Calculated band gaps for crystals of space group P3_121

Let's look at 6 crystals of space group P3_121. We use VASP 6.6.1 with mBJ to calculate their band gaps, and the table sums them up. The geometry comes from another method: we relax each crystal structure with PBEsol before computing anything else. We work out the mean atomic mass from the formula, so it isn't a result of the calculations.

| crystal | band gap (eV) | mean atomic mass (u) |
|---|---|---|
| AlAsO4 | 6.29 | 27.7 |
| GaAsO4 | 5.74 | 34.8 |
| InAsO4 | 4.85 | 42.3 |
| S | 2.66 | 32.1 |
| Se | 0.79 | 79.0 |
| Te | 0.19 | 127.6 |

Of all these crystals, Te shows the smallest band gap at 0.19 eV, while AlAsO4 reaches 6.29 eV, the largest band gap here. The table shows a clear tendency. Crystals whose mean atomic mass is higher mostly have a band gap that is smaller. One exception shows up with GaAsO4 and S: GaAsO4 has the higher mean atomic mass (34.8 u against 32.1 u), and still its band gap is larger, 5.74 eV against 2.66 eV. Averaging the band gap over the 3 crystals that contain oxygen gives 5.63 eV. Over the remaining crystals it gives 1.21 eV. In the series AlAsO4 6.29 eV, GaAsO4 5.74 eV, InAsO4 4.85 eV, one element moves down its group, and the band gap drops at every step.